# Calculated substitution energy and distance to the site's neighbours of point defects in crystals that contain lead

For 12 point defects in crystals that contain lead, the substitution energy and distance to the site's neighbours listed here come from calculations with PET-OMat-S, carried out in UPET 0.3.1.

| crystal | crystal structure | defect | substitution energy (eV) | mean distance to neighbours (Å) |
|---|---|---|---|---|
| BaSn2PbO6 | I-42m | Ta-doped, cell of 30 atoms | -4.546 | 2.02 |
| Ti3Pb2O8 | C2/m | Sb-doped, cell of 26 atoms | 0.722 | 2.02 |
| PbSe | rock salt | Ge-doped, cell of 32 atoms | 0.840 | 3.03 |
| Si5PbC6 | Cm | Ge-doped, cell of 24 atoms | 1.018 | 2.03 |
| Ag5Pb2O6 | P-31m | Sb-doped, cell of 26 atoms | -1.855 | 2.04 |
| Ti3PbO7 | P2_1/m | In-doped, cell of 44 atoms | 0.277 | 2.18 |
| Pb2SeS | R-3m | P-doped, cell of 28 atoms | 1.543 | 2.93 |
| MoPb2 | P6_422 | In-doped, cell of 27 atoms | -0.738 | 3.28 |
| SnPb3Se4 | Pmn2_1 | Ge-doped, cell of 32 atoms | 0.802 | 3.04 |
| Au4PbBi | I-4m2 | Sn-doped, −0.8% biaxial strain in the (001) plane, cell of 24 atoms | 0.065 | 3.38 |
| Mg2Pb4Se3S3 | Cm | Cl-doped, cell of 24 atoms | -0.510 | 3.13 |
| PbO2 | P4_2/mnm | Sn-doped, cell of 24 atoms | -2.307 | 2.12 |

Although Sb-doped Ti3Pb2O8 and Sb-doped Ag5Pb2O6 share almost the same distance to the site's neighbours, namely 2.02 Å and 2.04 Å, they differ markedly in substitution energy, with 0.722 eV and -1.855 eV. The distance to the site's neighbours and the substitution energy show no clear connection in this table.

All defects are taken as neutral, with energies given for atoms exchanged with the pure elements.